**Crystals of four elements: longitudinal speed of sound and Debye temperature**

Calculations with PET-OMat-S, carried out in UPET 0.3.1, yielded the longitudinal speed of sound and Debye temperature of the 9 crystals of four elements shown in the table. The mean atomic mass listed in the table is obtained from the formula alone.

| crystal | longitudinal speed of sound (km/s) | mean atomic mass (u) | elastic Debye temperature (K) |
|---|---|---|---|
| Li3Fe3PtO8 (R-3m) | 5.47 | 34.1 | 448.3 |
| Ti6CrAlC4 (P-6m2) | 8.33 | 34.5 | 680.2 |
| ZrHf2Ge2O10 (R3m) | 6.31 | 50.2 | 453.8 |
| Fe4CoNi5Ru2 (I4mm) | 5.82 | 64.8 | 458.9 |
| HfTaCo4Si4 (Cmmm) | 5.96 | 70.8 | 455.8 |
| Al5InSb4As2 (Cm) | 4.58 | 73.9 | 281.5 |
| Al6CoPtIr4 (P4/mmm) | 5.22 | 98.7 | 383.7 |
| MgCd5Te4Se2 (P3m1) | 3.26 | 104.6 | 166.2 |
| InNiAuSn (P3m1) | 3.51 | 122.3 | 208.0 |

The Debye temperature ranges from 166.2 K for MgCd5Te4Se2 to 680.2 K for Ti6CrAlC4. Crystals with a higher longitudinal speed of sound tend to have a higher Debye temperature as well. One departure is seen for ZrHf2Ge2O10, whose longitudinal speed of sound of 6.31 km/s is higher than the 5.82 km/s of Fe4CoNi5Ru2, while its Debye temperature of 453.8 K is lower than the 458.9 K of Fe4CoNi5Ru2.